Results for crystals that contain germanium: elastic constant C13, mean nearest-neighbour distance and shear modulus

Calculations with PBEsol in CP2K yield the elastic constant C13, mean nearest-neighbour distance and shear modulus for 6 crystals that contain germanium. These values make up the table.

```
crystal   structure  C13 (GPa)  mean nearest-neighbour distance (Å)  shear modulus (GPa)
RuGe2        I4/mcm     100.90                               2.5774                78.57
Lu2AgGe2     P4/mbm      64.43                               2.6979                55.16
SrAlGeH        P3m1      20.50                               2.1397                40.34
GeSnS2       P4/mmm      13.86                               2.8062                37.35
CuGeTeSe     P4/mmm      31.81                               2.7303                35.40
GePbTeSe     P4/mmm       5.53                               3.0253                32.01
```

The shear modulus broadly follows the elastic constant C13. CuGeTeSe and SrAlGeH form an exception. The elastic constant C13 of CuGeTeSe (31.81 GPa) is higher than that of SrAlGeH (20.50 GPa). Even so, the shear modulus of CuGeTeSe (35.40 GPa) is lower than that of SrAlGeH (40.34 GPa). The shear modulus ranges from 32.01 GPa for GePbTeSe to 78.57 GPa for RuGe2.